The table lists the outward shift of the neighbours and maximum shift of a host atom of 16 point defects in crystals that contain germanium, calculated with PBE in GPAW.

| crystal | crystal structure | defect | mean outward shift of neighbours (Å) | max. shift of a host atom (Å) |
|---|---|---|---|---|
| SiGe5N8 | Pm | Si-on-Ge antisite (site 5 of 5), cell of 28 atoms | -0.09 | 0.093 |
| Si2GeC | P3m1 | Ge vacancy (site 2 of 3), cell of 35 atoms | -0.46 | 0.528 |
| SiGe4SnN8 | C2/m | Si-on-Ge antisite (6-fold site), cell of 28 atoms | -0.07 | 0.076 |
| ZrHfGe2O8 | I-4 | Ge vacancy (site 1 of 2), cell of 23 atoms | 0.19 | 0.200 |
| SrCaGe | Pnma | Ca vacancy, cell of 23 atoms | 0.12 | 0.328 |
| Ge | P6_3/mmc | Ge vacancy (site 1 of 2), −3% biaxial strain in the (0001) plane, cell of 31 atoms | -0.43 | 0.438 |
| Si2GeN4 | Pm | N vacancy (site 3 of 8), cell of 27 atoms | -0.08 | 0.161 |
| Ge9Sn | Cm | Ge vacancy (site 7 of 9), cell of 29 atoms | -0.50 | 1.855 |
| Si3Ge4Sn | Cm | Si-on-Ge antisite (site 6 of 8), cell of 32 atoms | -0.04 | 0.046 |
| SiGe9 | R3m | Ge vacancy (site 4 of 9), cell of 29 atoms | -0.31 | 0.341 |
| GeSnSe4 | – | Ge vacancy, sheet, cell of 35 atoms | -0.29 | 2.305 |
| SiGe | R3m | Ge vacancy (next to 4 Si), cell of 31 atoms | -0.14 | 0.263 |
| Si3Ge7 | R3m | Ge vacancy (site 4 of 7), cell of 29 atoms | -0.36 | 0.441 |
| Si3Ge2C5 | P3m1 | C vacancy (site 2 of 5), cell of 39 atoms | -0.03 | 0.039 |
| Si7Ge | R3m | Si vacancy (site 1 of 7), cell of 31 atoms | -0.11 | 0.240 |
| Si5Ge5Sn2 | P3m1 | Si-on-Ge antisite (site 2 of 5), cell of 36 atoms | -0.05 | 0.059 |

The maximum shift of a host atom is largest for the Ge vacancy in GeSnSe4 and smallest for the C vacancy in Si3Ge2C5, at 2.305 Å and 0.039 Å. In most cases, the crystals with the larger maximum shift of a host atom have the smaller outward shift of the neighbours. Exceptions exist. For the Ca vacancy in SrCaGe, the maximum shift of a host atom is 0.328 Å and the outward shift of the neighbours 0.12 Å, for the Si-on-Ge antisite in SiGe5N8 they are 0.093 Å and -0.09 Å, so the maximum shift of a host atom of the Ca vacancy in SrCaGe is larger while its outward shift of the neighbours is larger. The Ge vacancy in ZrHfGe2O8 and the Si-on-Ge antisite in Si5Ge5Sn2 also run against the tendency, since the maximum shift of a host atom is larger for the Ge vacancy in ZrHfGe2O8 (0.200 Å against 0.059 Å) but the outward shift of the neighbours of the Ge vacancy in ZrHfGe2O8 (0.19 Å) is larger than that of the Si-on-Ge antisite in Si5Ge5Sn2 (-0.05 Å). For the 11 crystals that contain silicon, the mean maximum shift of a host atom is 0.208 Å. For the rest it is 1.025 Å.